Band gap, surface energy and ionisation energy of films that contain potassium

Here are 14 films that contain potassium, with their band gap, surface energy and ionisation energy as calculated with PBEsol using GPAW 26.7.0.

```
crystal         crystal structure    film  band gap (eV)  surface energy (J/m²)  ionisation energy (eV)
KNa2Cl3(010)                 Immm  11.8 Å           4.96                   0.12                    6.43
RbK2Cl3(010)                 Immm  12.7 Å           4.94                   0.12                    6.16
RbKCl2(11-20)                R-3m  11.3 Å           4.33                   0.25                    5.71
Rb2K3Cl5(010)                C2/m   8.0 Å           4.23                   0.20                    5.48
K2PtH4(100)                I4/mmm  14.2 Å           2.44                   0.25                    4.97
KSbO2(001)                   C2/c   4.6 Å           2.25                   0.30                    4.54
KLiZnS2(100)                I-4m2   5.9 Å           1.38                   0.71                    4.52
Cs2RbKS6(010)                  Cm  11.4 Å           1.42                   0.24                    4.48
KHS(110)                   Pmc2_1   4.1 Å           2.98                   0.06                    4.26
KMgAs(11-20)               P6_3mc   4.5 Å           1.03                   0.42                    3.00
K4ZnAs2(11-20)               R-3m   8.5 Å           0.27                   0.32                    2.89
K3AuGe4(100)                 Pmmn   6.6 Å           0.80                   0.29                    2.87
K2HgAs(10-10)            P6_3/mmc   9.0 Å           0.18                   0.09                    2.40
K4NiPtH4(110)              P4/mmm   5.7 Å           0.39                   0.23                    2.23
```

Looking at ionisation energy alone, KNa2Cl3(010) leads with 6.43 eV, and K4NiPtH4(110) trails with 2.23 eV. Where the ionisation energy is higher, the band gap is mostly larger too. The tendency has exceptions, among them KSbO2(001) and KHS(110). Although the ionisation energy of KSbO2(001) is higher, at 4.54 eV against 4.26 eV, its band gap is smaller: 2.25 eV against 2.98 eV. Split the table in two. The 4 crystals that contain chlorine average 5.95 eV in ionisation energy, the remainder 3.62 eV.